Here we compare 6 sheets that contain antimony. For each one the table gives the layer spacing, effective electron mass, band gap and mean nearest-neighbour distance. The values come from rVV10 calculations in the unnamed plane-wave code.

| crystal | form | layer spacing (Å) | electron mass (mₑ) | band gap (eV) | mean nearest-neighbour distance (Å) |
|---|---|---|---|---|---|
| MnSb2F12 | 2 layers | 8.352 | 0.77 | 1.2 | 1.95 |
| InSbS | 2 layers | 5.601 | 0.20 | 1.3 | 2.67 |
| Sb6Te4Se4S | 2 layers | 9.935 | 0.10 | 0.4 | 2.95 |
| BiSbTeSe2 | 2 layers | 9.831 | 0.09 | 0.5 | 2.96 |
| Bi3SbTe5Se | 2 layers | 10.305 | 0.08 | 0.4 | 3.04 |
| Bi3SbTe6 | 3 layers | 10.386 | 0.08 | 0.4 | 3.12 |

The mean band gap is 0.4 eV for the 3 crystals that contain selenium and 1.0 eV for all others. Crystals with a larger layer spacing mostly have a smaller band gap.